Worked example: maximum shift of a host atom, outward shift of the neighbours and defect formation energy of point defects in crystals that contain zirconium

This exercise uses 8 point defects in crystals that contain zirconium. Their maximum shift of a host atom, outward shift of the neighbours and defect formation energy come from calculations with PET-MAD-S 1.6 in UPET 0.3.1.

```
crystal,crystal structure,defect,max. shift of a host atom (Å),mean outward shift of neighbours (Å),defect formation energy (eV)
ZrHfC2,R-3m,"Zr vacancy, cell of 27 atoms",0.1,0.11,9.0
Zr5TaGe4,P4/m,"Zr vacancy (4-fold site), cell of 29 atoms",0.1,-0.01,2.5
ZrHf3N4,P4/mmm,"Zr vacancy, cell of 31 atoms",0.1,0.03,2.2
ZrHf,R-3m,"Hf vacancy, cell of 31 atoms",0.0,0.01,2.2
ZrHf3C4,R-3m,"C vacancy (next to 3 Hf and 3 Zr), cell of 31 atoms",0.1,0.08,1.4
ZrAs,P6_3/mmc,"Zr vacancy, cell of 31 atoms",0.1,-0.09,-0.1
ZrHfN2,P-6m2,"Zr-on-Hf antisite, cell of 36 atoms",0.0,0.03,-0.1
ZrWC,P3m1,"Zr-on-W antisite, cell of 27 atoms",0.1,0.07,-0.7
```

The Zr vacancy in ZrHfC2 has the highest defect formation energy in the table, 9.0 eV. The lowest defect formation energy belongs to the Zr-on-W antisite in ZrWC, with -0.7 eV. Sort the crystals by defect formation energy. The maximum shift of a host atom then rises and falls without a clear trend. All defects here are neutral, and the energies refer to exchange of atoms with the pure elements.